A comparison of maximum shift of a host atom and gap between filled and empty levels across point defects in crystals that contain gallium

Here we consider 6 point defects in crystals that contain gallium and report their maximum shift of a host atom and gap between filled and empty levels, which were calculated at the PBEsol level with VASP.

```
crystal      crystal structure                                                     defect  max. shift of a host atom (Å)  gap between filled and empty levels (eV)
Al2Ga3InSb6               P3m1       Sb vacancy (next to 1 Al and 3 Ga), cell of 35 atoms                          0.723                                     0.000
MgAlGaO4                  Imma                        Al-on-Ga antisite, cell of 28 atoms                          0.069                                     4.106
AlGa3As2P2                 R3m  P-on-Ga antisite (next to 3 As and 1 P), cell of 32 atoms                          0.095                                     0.000
AlGaSbAs                    Pm          As-on-Sb antisite (site 3 of 4), cell of 32 atoms                          0.172                                     0.039
Al2GaAsP2                 Imm2                        Al-on-Ga antisite, cell of 30 atoms                          0.007                                     1.322
AlGa2InO6                   R3                        Ga-on-Al antisite, cell of 40 atoms                          0.066                                     2.542
```

If we separate the 3 crystals that contain arsenic from the rest, their mean gap between filled and empty levels is 0.454 eV, against 2.216 eV for the others. Crystals with a larger gap between filled and empty levels tend to have a smaller maximum shift of a host atom. Among the departures from this tendency is the Al-on-Ga antisite in MgAlGaO4. Its gap between filled and empty levels of 4.106 eV exceeds the 1.322 eV of the Al-on-Ga antisite in Al2GaAsP2, whereas its maximum shift of a host atom (0.069 Å) is larger than the 0.007 Å found for the Al-on-Ga antisite in Al2GaAsP2.